**Calculated band gaps of crystals of two elements**

In the following table I have gathered the band gaps of 10 crystals of two elements, which were obtained from vdW-DF-cx calculations carried out in SIESTA 5.4.2. The mean atomic mass is included for comparison, and it is obtained from the chemical formula rather than from the calculations.

```
crystal	structure	band gap (eV)	mean atomic mass (u)
CO2	I-42d	7.6	14.7
CaF2	fluorite	7.4	26.0
LiCl	rock salt	6.6	21.2
SrCl2	fluorite	5.5	52.8
RbCl	rock salt	5.2	60.5
KBr	rock salt	4.6	59.5
KI	rock salt	4.1	83.0
ZnSe	zinc blende	1.5	72.2
LaSb	rock salt	0.0	130.3
BiO	R3m	0.0	112.5
```

The mean atomic mass and the band gap appear to be inversely linked, since a higher mean atomic mass generally comes with a smaller band gap in this set. CaF2 does not follow this trend, however: its mean atomic mass is higher than that of LiCl (26.0 u against 21.2 u), yet its band gap, 7.4 eV, is larger than the 6.6 eV of LiCl.